Density and volume per atom for a set of crystals of three elements

For 9 crystals of three elements, the density and volume per atom were calculated with PET-MAD-S 1.6. The calculations were run in UPET, and the results are collected in the table below. Unlike the other columns, the mean atomic mass comes from the formula alone.

```
crystal	structure	density (g/cm³)	mean atomic mass (u)	volume per atom (Å³)
Hf2Ni2Sn	P4/mbm	11.84	118.62	16.64
Hf2TiN3	P-3m1	11.26	74.48	10.98
PdIrSi2	Pmn2_1	10.22	88.70	14.41
Sc5In2N7	Immm	5.60	39.46	11.69
B4SbAs3	Cm	5.48	48.72	14.76
Y3TlSi	Pm-3m	5.37	99.84	30.90
AlIn3Sb4	Amm2	5.31	107.31	33.55
WMoO5	I4mm	4.85	51.40	17.60
Ca2SeS	P-6m2	2.64	47.80	30.08
```

Where the volume per atom is larger, the density is mostly lower. The tendency does not hold for Hf2Ni2Sn and Sc5In2N7: Hf2Ni2Sn has the larger volume per atom, 16.64 Å³ against 11.69 Å³, but a higher density, 11.84 g/cm³ against 5.60 g/cm³. Of the two, Hf2Ni2Sn is the denser, although its volume per atom is larger. The reason is that its atoms are heavier on average, at 118.62 u against 39.46 u for Sc5In2N7. Density is the mean atomic mass divided by the volume per atom. The higher mean mass therefore outweighs the larger volume. The volume per atom ranges from 10.98 Å³ for Hf2TiN3 to 33.55 Å³ for AlIn3Sb4.